Listed here are 14 point defects in crystals that contain sulfur together with their gap between filled and empty levels and maximum shift of a host atom. The values come from r2SCAN calculations run in the unnamed plane-wave code.

| crystal | crystal structure | defect | gap between filled and empty levels (eV) | max. shift of a host atom (Å) |
|---|---|---|---|---|
| CaSO4 | Cmcm | O vacancy (site 1 of 2), cell of 47 atoms | 6.07 | 0.2 |
| Ge2Se3S | C2 | S-on-Se antisite (site 2 of 2), cell of 48 atoms | 2.16 | 0.1 |
| Cd2SeS | I-42d | Se-on-S antisite, cell of 40 atoms | 1.25 | 0.1 |
| NbCu3S4 | P-43m | Nb vacancy, cell of 31 atoms | 0.00 | 0.2 |
| NbIr2BiS8 | – | Ir vacancy (site 2 of 2), sheet, cell of 35 atoms | 0.17 | 0.6 |
| MnS | I-4m2 | S interstitial, cell of 33 atoms | 0.00 | 0.4 |
| CrCuS2 | R3m | H interstitial, cell of 29 atoms | 0.05 | 0.4 |
| AgHgAsS3 | Cc | S vacancy (next to 2 Ag, 1 As and 1 Hg), cell of 35 atoms | 1.10 | 1.2 |
| Mg2ZrTiS6 | R3 | Mg-on-Zr antisite, cell of 40 atoms | 0.00 | 0.1 |
| CdHgTeS | P-4m2 | Hg vacancy, cell of 31 atoms | 0.00 | 1.0 |
| Zn4TeSe2S | I-42m | Se vacancy, cell of 31 atoms | 2.03 | 0.9 |
| W2MoS6 | – | S vacancy (next to 3 W), sheet, cell of 26 atoms | 1.29 | 0.1 |
| Pb7TeSe5S | R3m | Pb vacancy (site 5 of 7), cell of 41 atoms | 0.00 | 0.1 |
| Sn4Pb2Se3S3 | Pm | Pb-on-S antisite (site 3 of 3), cell of 24 atoms | 0.00 | 0.6 |

No clear trend links the maximum shift of a host atom to the gap between filled and empty levels in the data shown.